### Survey of maximum zone-centre phonon frequency without LO shift and estimated Vickers hardness across crystals of space group R3m that contain phosphorus

The table below gives the maximum zone-centre phonon frequency without LO shift and estimated Vickers hardness of 10 crystals of space group R3m that contain phosphorus, calculated with PET-OMat-S in UPET 0.3.1. Mean atomic masses are included for reference. They are fixed by the composition and do not come from the calculations.

```
crystal     max. phonon at Γ, no LO shift (cm⁻¹)  estimated Vickers hardness (GPa)  mean atomic mass (u)
Al8SbAs2P5                                 454.2                              6.10                    40
GaBP2                                      710.6                             10.94                    36
In4SbAs2P                                  288.4                              3.38                    95
Ga7As3P4                                   360.8                              6.59                    60
Al5As2P3                                   455.5                              6.58                    38
Al2Ga2InP5                                 443.9                              6.58                    46
AlInP2                                     408.6                              5.48                    51
Ga3In4P7                                   355.5                              5.42                    63
Al5As3P2                                   439.3                              6.34                    42
GaIn4P5                                    344.3                              4.98                    68
```

As a rule, though not without exceptions, the crystals with a higher mean atomic mass are those with a lower maximum zone-centre phonon frequency without LO shift. Al2Ga2InP5 and Al5As3P2 illustrate an exception: the mean atomic mass of Al2Ga2InP5 (46 u) is higher than that of Al5As3P2 (42 u), but the maximum zone-centre phonon frequency without LO shift of Al2Ga2InP5 (443.9 cm⁻¹) is higher than that of Al5As3P2 (439.3 cm⁻¹). A mean maximum zone-centre phonon frequency without LO shift of 368.1 cm⁻¹ is found for the 5 crystals that contain indium, and one of 484.1 cm⁻¹ for those that do not. The maximum zone-centre phonon frequency without LO shift ranges from 288.4 cm⁻¹ for In4SbAs2P up to 710.6 cm⁻¹ for GaBP2.